The 8 crystals of space group Pmn2_1 in the table below were treated with LDA in GPAW, and their calculated formation energy and volume per atom are listed. The mean atomic mass is not a calculated quantity but follows directly from the chemical formula.

```
crystal	formation energy (eV/atom)	mean atomic mass (u)	volume per atom (Å³)
NiPdSn2	-0.39	100.6	17.191
NiPdGe2	-0.41	77.6	14.153
NiPdSi2	-0.56	55.3	12.995
ScVSi2	-0.68	38.0	14.679
WMoTe4	-0.21	131.7	24.007
CoPtSiGe	-0.55	88.7	13.562
SiGe2	0.02	57.8	21.377
Ga2AsP	-0.34	61.3	21.161
```

Broadly speaking, the volume per atom follows the formation energy: where one is higher, the other is usually larger. CoPtSiGe and ScVSi2 depart from this pattern: with -0.55 eV/atom against -0.68 eV/atom, CoPtSiGe has the higher formation energy, yet its volume per atom of 13.562 Å³ is smaller than the 14.679 Å³ found for ScVSi2.